This table gives calculated minimum direct gap, minimum optical phonon frequency and effective electron mass for 7 crystals that contain tin. The method is revPBE, and the calculations were done in SIESTA.

```
crystal           structure  minimum direct gap (eV)  min. optical phonon at Γ (cm⁻¹)  electron mass (mₑ)
SnCO4                   I-4                      3.1                           157.76               0.683
SnSiO3     cubic perovskite                      2.3                            83.66               0.286
Ba2ZrSnO6            P4/mmm                      1.8                            83.03               0.280
CdSnSeS                Pmm2                      1.2                            39.49               0.356
ZrSnPb2O6            P4/mmm                      2.1                          −106.23               0.329
Ca2ZrSnO6            P4/mmm                      2.5                          −144.28               0.306
SnSiO4                F-43m                      2.3                          −154.17               0.454
```

At one end of the minimum optical phonon frequency column stands SnCO4 with 157.76 cm⁻¹. At the other end stands SnSiO4 with −154.17 cm⁻¹. No clear trend links the minimum optical phonon frequencies to the minimum direct gaps in these data. Read a negative frequency in the table as an imaginary one. Its presence means this form of the structure is not stable.